**Table of Young's modulus and maximum zone-centre phonon frequency without LO shift for crystals of space group C2/m**

The table lists the Young's modulus and maximum zone-centre phonon frequency without LO shift of 10 crystals of space group C2/m, calculated with PET-OMAD-S in UPET 0.3.1.

| crystal | Young's modulus (GPa) | max. phonon at Γ, no LO shift (cm⁻¹) |
|---|---|---|
| NbW6 | 284 | 232.52 |
| Zn4TeSe2S | 87 | 209.87 |
| Sc5GaN6 | 338 | 673.30 |
| MgCuS2 | 73 | 317.32 |
| ZnSn2Pb3Te6 | 53 | 119.13 |
| ZrTi6N7 | 381 | 617.02 |
| GaAlSb2 | 64 | 259.17 |
| Hf2W5N7 | 292 | 667.33 |
| Hf3Ti2NbN6 | 377 | 609.42 |
| Sc4AlInN6 | 324 | 634.35 |

- The maximum zone-centre phonon frequency without LO shift is highest for Sc5GaN6, at 673.30 cm⁻¹, and lowest for ZnSn2Pb3Te6, at 119.13 cm⁻¹.
- In most cases, the higher the Young's modulus, the higher the maximum zone-centre phonon frequency without LO shift.
- Hf3Ti2NbN6 runs against this trend: its Young's modulus is higher than that of Hf2W5N7 (377 GPa against 292 GPa), yet its maximum zone-centre phonon frequency without LO shift is lower (609.42 cm⁻¹ against 667.33 cm⁻¹).
- NbW6 and MgCuS2 likewise deviate from the trend. With 284 GPa, the Young's modulus of NbW6 is higher than the 73 GPa of MgCuS2, but the maximum zone-centre phonon frequency without LO shift of NbW6 is lower: 232.52 cm⁻¹ against 317.32 cm⁻¹.
- For the 5 crystals that contain nitrogen, the mean maximum zone-centre phonon frequency without LO shift comes to 640.28 cm⁻¹. The other crystals average 227.60 cm⁻¹.

The calculations say nothing about whether every one of these crystals can be made. Some are purely hypothetical.